The elastic constant C13 and Poisson's ratio of 12 crystals of space group P4/mmm are listed in the table below. All values were calculated with SevenNet-l3i5 in SevenNet 0.13.0.

| crystal | C13 (GPa) | Poisson's ratio |
|---|---|---|
| Cd4Te2SeS | 40 | 0.32 |
| Sr2RuPbO6 | 63 | 0.30 |
| Sr2CaSn3O9 | 76 | 0.26 |
| Ca2ZrTiO6 | 85 | 0.28 |
| Sr3Hf2NbO9 | 86 | 0.29 |
| Ca2TiNbO6 | 96 | 0.32 |
| Ga2Ir | 105 | 0.41 |
| Ga2Ru | 105 | 0.35 |
| SrHfAl2O6 | 106 | 0.25 |
| NbAlPb2O6 | 110 | 0.27 |
| Ca2TiVO6 | 120 | 0.32 |
| VCu2Ge | 128 | 0.39 |

Within this set, the elastic constant C13 cannot be inferred from the Poisson's ratio, as no clear trend connects the two. Values of the Poisson's ratio range from 0.25 for SrHfAl2O6 to 0.41 for Ga2Ir. The 8 crystals that contain oxygen have a mean Poisson's ratio of 0.29, compared with 0.37 for the remaining crystals.